## Calculated mean nearest-neighbour distance and density of states near the Fermi level of crystals that contain platinum

Below you will find 8 crystals that contain platinum. Their mean nearest-neighbour distance and density of states near the Fermi level were computed with vdW-DF-cx in SIESTA 5.4.2.

| crystal | mean nearest-neighbour distance (Å) | DOS within 0.2 eV of the Fermi level (states/eV per atom) |
|---|---|---|
| YPt3 (Cu3Au type) | 2.882 | 0.7 |
| HfPtTe4 (P2/m) | 2.783 | 0.4 |
| LuPt5 (P6/mmm) | 2.715 | 0.7 |
| Ga2Pt (antifluorite) | 2.590 | 0.4 |
| TaPtTe2S2 (P2/m) | 2.563 | 0.5 |
| TiPt3Si3Ge (Pm) | 2.469 | 0.6 |
| Co6NiPt (P4/mmm) | 2.465 | 1.1 |
| CoPt3Si2Ge2 (Pm) | 2.405 | 0.3 |

Among these crystals, Co6NiPt has the highest density of states near the Fermi level (1.1 states/eV per atom) and CoPt3Si2Ge2 the lowest (0.3 states/eV per atom). In this table there is no clear relation between density of states near the Fermi level and mean nearest-neighbour distance.